**Films that contain oxygen: calculated ionisation energy, electron affinity and band gap**

The following table summarizes the ionisation energy, electron affinity and band gap of 17 films that contain oxygen, as calculated with SIESTA 5.4.2 at the LDA level. The crystal structures had been relaxed beforehand with PBE.

```
crystal          crystal structure    film  ionisation energy (eV)  electron affinity (eV)  band gap (eV)
Al2O3(0001)                   R-3c   6.6 Å                    7.30                   2.303           4.99
KCaCO3F(11-20)               P-6m2  10.3 Å                    5.81                   1.710           4.10
HfO2(001)                   P2_1/c  10.5 Å                    7.40                   3.315           4.09
YTaO4(010)                    P2/c  16.6 Å                    7.74                   3.753           3.98
YNbO4(001)                    P2/c   5.3 Å                    7.43                   3.464           3.97
ScAlO3(11-20)                  R3c   7.7 Å                    6.87                   3.278           3.60
ZrO2(010)                   Pca2_1  10.2 Å                    7.14                   4.044           3.10
Li2AlGaO4(010)                C2/m   5.8 Å                    6.61                   3.519           3.09
ZnBeO2(110)                  I-42d   4.6 Å                    6.61                   3.846           2.76
Y2O3(0001)                    R-3c   5.1 Å                    3.55                   0.941           2.61
Mg3ZnO4(100)                I4/mmm   6.4 Å                    5.09                   2.623           2.47
TiWO5(100)                  Pmn2_1   7.6 Å                    7.13                   5.081           2.05
MgGaInO4(11-20)                R3m   8.5 Å                    6.20                   4.659           1.54
Ag2SO4(001)                   Fddd   9.2 Å                    6.65                   5.231           1.42
InGaZnO4(11-20)                R3m   5.0 Å                    6.19                   5.099           1.09
MgZnO2(11-20)                 R-3m   7.6 Å                    4.85                   3.983           0.86
GeO2(001)                   rutile   8.7 Å                    7.20                   7.013           0.19
```

- The smallest electron affinity is obtained for Y2O3(0001), with 0.941 eV, and the largest for GeO2(001), with 7.013 eV.
- A larger electron affinity is generally accompanied by a smaller band gap, although the trend is not strict.
- This tendency does not hold for YTaO4(010) and Y2O3(0001). Although YTaO4(010) has the larger electron affinity of the two (3.753 eV against 0.941 eV), its band gap, 3.98 eV, is larger than that of Y2O3(0001), 2.61 eV.
- The trend is not followed by ZrO2(010) and Mg3ZnO4(100) either. With 4.044 eV, ZrO2(010) has the larger electron affinity of the two (compared with 2.623 eV for Mg3ZnO4(100)), but its band gap of 3.10 eV is larger than that of Mg3ZnO4(100), 2.47 eV.
- A similar electron affinity does not imply a similar band gap, as shown by ZrO2(010) (4.044 eV, 3.10 eV) and MgZnO2(11-20) (3.983 eV, 0.86 eV).